Calculations with PBE in GPAW give the density of states near the Fermi level, degree of spin polarisation near the Fermi level and maximum atomic spin moment of the 14 crystals of space group P4/mmm shown in the table. Mean atomic masses derive from the formulas, not from the calculations.

```
crystal    mean atomic mass (u)  DOS within 0.2 eV of the Fermi level (states/eV per atom)  degree of spin polarisation (%)  max. spin moment of an atom (μB)
Ti2AlCu                   46.57                                                      1.032                             12.6                               0.3
AgPtRu4                  117.87                                                      1.627                             10.0                               0.7
Nb2CrFe                   73.41                                                      0.765                             10.2                               0.9
TiNb3Co4                  70.29                                                      0.871                             44.0                               1.3
Co3Cu                     60.09                                                      1.072                             71.5                               1.7
MnFe6Co                   56.12                                                      0.847                             27.2                               2.3
Mn3Zn2Ga                  60.88                                                      0.664                             43.6                               2.9
Fe3Pt2                   111.54                                                      0.712                             39.5                               3.0
Fe5Co3Pt2                 84.62                                                      0.733                             57.2                               3.0
Fe2NiRh                   68.32                                                      1.015                             72.8                               3.1
Mn2ZnCu                   59.70                                                      0.929                             60.3                               3.2
FeAgPd6                  100.28                                                      1.007                             30.7                               3.2
Mn5Co3Pt2                 84.16                                                      0.819                             60.2                               3.6
FeNiO2                    36.63                                                      0.934                             93.8                               3.7
```

Crystals with a larger maximum atomic spin moment generally have a higher degree of spin polarisation near the Fermi level. The tendency does not hold for FeAgPd6 and Co3Cu: the maximum atomic spin moment of FeAgPd6 is larger (3.2 μB against 1.7 μB), while its degree of spin polarisation near the Fermi level is lower (30.7 % against 71.5 %). FeNiO2 has the largest maximum atomic spin moment in the table, at 3.7 μB, and Ti2AlCu the smallest, at 0.3 μB.